Crystals of space group R-3 that contain tin: density, lattice parameter a, band gap and formation energy

Listed here are density, lattice parameter a, band gap and formation energy for 6 crystals of space group R-3 that contain tin. They were obtained from calculations with SIESTA at the PBEsol level.

| crystal | density (g/cm³) | a (Å) | band gap (eV) | formation energy (eV/atom) |
|---|---|---|---|---|
| Cu5AgSn6 | 8.260 | 7.21 | 0.00 | 0.01 |
| FeCu5Sn6 | 8.273 | 7.07 | 0.00 | 0.03 |
| NiCu5Sn6 | 8.367 | 7.05 | 0.00 | -0.05 |
| SiSn3O8 | 6.851 | 6.96 | 0.86 | -1.80 |
| ZnSnO3 | 6.676 | 5.35 | 1.22 | -1.70 |
| Li8SnO6 | 3.329 | 5.51 | 3.69 | -1.93 |

In general, the band gap is smaller where the density is higher. The relation is a tendency, not a rule. The 3 crystals that contain oxygen have a mean band gap of 1.92 eV. For the others the mean is 0.00 eV.